Listed below are the shear modulus, density, bulk modulus and lattice parameter a of 6 crystals with the fcc structure. All values were calculated with PBE+SOC using SIESTA 5.4.2.

| crystal | shear modulus (GPa) | density (g/cm³) | bulk modulus (GPa) | a (Å) |
|---|---|---|---|---|
| Sc | 22.3 | 3.022 | 52.97 | 4.623 |
| Mg | 16.9 | 1.761 | 36.49 | 4.509 |
| Cd | 5.7 | 8.404 | 49.25 | 4.462 |
| Pd | 43.1 | 11.591 | 165.24 | 3.936 |
| Cu | 54.3 | 8.908 | 146.21 | 3.619 |
| Mn | 128.1 | 8.460 | 288.55 | 3.507 |

- A shear modulus of 128.1 GPa is calculated for Mn, the highest value in the table. The lowest, 5.7 GPa, belongs to Cd.
- A tendency is seen for the shear modulus to be higher in crystals whose bulk modulus is higher.
- This does not hold for Cd and Mg. The bulk modulus of Cd is higher, 49.25 GPa against 36.49 GPa, while its shear modulus is lower, 5.7 GPa against 16.9 GPa.